Ionisation energy, electron affinity and minimum direct gap across films with (001) faces that contain germanium

Using VASP and HSE06, the ionisation energy, electron affinity and minimum direct gap were calculated for 7 films with (001) faces that contain germanium, as listed in the table below. Each crystal structure had first been relaxed with PBE, and these calculations build on that.

\begin{tabular}{lrrrrr}
\hline
crystal & crystal structure & film & ionisation energy (eV) & electron affinity (eV) & minimum direct gap (eV) \\
\hline
Ge(001) & diamond & 18.7 Å, H-capped & 4.8 & 3.63 & 1.2 \\
Ge5Se2O8(001) & – & 9 Å, Se at the surface & 7.1 & 4.74 & 2.3 \\
Ge5S2O8(001) & – & 9 Å, S at the surface & 7.8 & 5.03 & 2.7 \\
GeSnO4(001) & P2/c & 10.1 Å & 8.6 & 6.38 & 2.2 \\
Ge2Sn3O10(001) & – & 8 Å, Ge at the surface & 8.7 & 6.69 & 2.1 \\
GeO2(001) & P4\_12\_12 & 9.1 Å & 9.3 & 5.59 & 3.8 \\
TiGe2O6(001) & C2 & 17.6 Å & 9.4 & 3.66 & 5.7 \\
\hline
\end{tabular}

The minimum direct gap ranges from 1.2 eV for Ge(001) up to 5.7 eV for TiGe2O6(001). In general, where the ionisation energy is higher, the minimum direct gap is larger too, with some exceptions. Ge2Sn3O10(001) does not fit this tendency. Its ionisation energy is higher than that of Ge5Se2O8(001) (8.7 eV against 7.1 eV), yet its minimum direct gap is smaller (2.1 eV against 2.3 eV).